Calculated lattice parameter c, density and volume per atom are given for 11 crystals with the rutile structure, using revTPSS as implemented in VASP.

| crystal | c (Å) | density (g/cm³) | volume per atom (Å³) |
|---|---|---|---|
| RuO2 | 3.1241 | 7.01 | 10.5 |
| HfO2 | 3.2166 | 9.29 | 12.5 |
| IrO2 | 3.1895 | 11.47 | 10.8 |
| WO2 | 2.6905 | 10.63 | 11.2 |
| ZrO2 | 3.2656 | 5.25 | 13.0 |
| SiO2 | 2.6868 | 4.20 | 7.9 |
| SnO2 | 3.2430 | 6.68 | 12.5 |
| NbO2 | 2.9134 | 5.67 | 12.2 |
| RuSe2 | 3.8403 | 7.14 | 20.1 |
| TiO2 | 2.9751 | 4.16 | 10.6 |
| GeO2 | 2.8869 | 6.17 | 9.4 |

The largest lattice parameter c in the table belongs to RuSe2 (3.8403 Å), the smallest to SiO2 (2.6868 Å). In general, volume per atom and lattice parameter c rise together in this set.

An exception is WO2, whose volume per atom of 11.2 Å³ exceeds that of RuO2 (10.5 Å³), yet whose lattice parameter c (2.6905 Å) is smaller than that of RuO2 (3.1241 Å). NbO2 and IrO2 also deviate from this trend. Although NbO2 has the larger volume per atom (12.2 Å³ against 10.8 Å³ for IrO2), its lattice parameter c is smaller, at 2.9134 Å compared with 3.1895 Å. Replacing one element by its heavier group neighbour shifts lattice parameter c without a consistent direction: TiO2 2.9751 Å, ZrO2 3.2656 Å, HfO2 3.2166 Å.